Table of Poisson's ratio, elastic constant C44, density of states near the Fermi level and elastic constant C11 for crystals of space group P-3m1

The table below holds Poisson's ratio, elastic constant C44, density of states near the Fermi level and elastic constant C11 for 9 crystals of space group P-3m1. All values were calculated with PBE+D3(BJ) using VASP 6.6.1.

\begin{tabular}{lrrrr}
\hline
crystal & Poisson's ratio & C44 (GPa) & DOS within 0.2 eV of the Fermi level (states/eV per atom) & C11 (GPa) \\
\hline
HfTiTe4 & 0.21 & 25.05 & 0.4 & 81.4 \\
TiSeS & 0.20 & 21.79 & 0.3 & 131.5 \\
ZrTiSe4 & 0.21 & 18.60 & 0.2 & 108.5 \\
ReTeSe & 0.28 & 15.37 & 0.8 & 85.6 \\
SnSeS & 0.25 & 11.17 & 0.4 & 113.7 \\
TiSnSe4 & 0.26 & 10.83 & 0.2 & 111.9 \\
GeSeS & 0.28 & 10.37 & 0.2 & 122.3 \\
HfSnTe4 & 0.30 & 8.57 & 0.3 & 71.7 \\
ReTeS & 0.37 & 0.61 & 0.7 & 143.2 \\
\hline
\end{tabular}

Crystals with a higher Poisson's ratio mostly have a lower elastic constant C44. ReTeSe vs TiSnSe4: the Poisson's ratio of ReTeSe is higher (0.28 vs 0.26), its elastic constant C44 higher (15.37 GPa vs 10.83 GPa). Contrary to the trend.